## Results for crystals that contain lead: refractive index at 193 nm, reflectance at 589 nm and extinction coefficient at 589 nm

The table below lists the refractive index at 193 nm, reflectance at 589 nm and extinction coefficient at 589 nm of 8 crystals that contain lead, calculated with TASK in VASP. Structural relaxation was carried out separately, using r2SCAN, before the properties were calculated. Note on the mean atomic mass: it follows from the composition and is not an output of the calculations.

```
crystal           structure  mean atomic mass (u)  refractive index at 193 nm  reflectance at 589 nm (%)  extinction coefficient at 589 nm
NbSnPb2O6            P4/mmm                 72.20                        2.13                        6.4                             0.197
HfSnPb2O6            P4/mmm                 80.76                        2.21                       14.4                             0.000
ZrSnPb2O6            P4/mmm                 72.03                        2.33                       14.8                             0.000
PbTiO3     cubic perovskite                 60.61                        2.57                       20.8                             0.000
Ba2PdPbO4            I4/mmm                 81.53                        1.77                       33.7                             0.901
PdPb3O4              I4/mmm                 99.00                        1.95                       37.0                             0.826
TiPbS3     cubic perovskite                 70.25                        1.12                       51.0                             2.464
TiPbSe3    cubic perovskite                 98.40                        0.91                       56.7                             3.389
```

The highest reflectance at 589 nm in the table belongs to TiPbSe3, at 56.7 %, and the lowest to NbSnPb2O6, at 6.4 %. Sorting the table by extinction coefficient at 589 nm shows the reflectance at 589 nm generally increasing as well, with some exceptions. Compare NbSnPb2O6 with ZrSnPb2O6: the former has the higher extinction coefficient at 589 nm, at 0.197 against 0.000, but its reflectance at 589 nm of 6.4 % is lower than the 14.8 % of ZrSnPb2O6. For the 3 entries that contain tin, the mean reflectance at 589 nm comes to 11.9 %. For all other entries it is 39.8 %.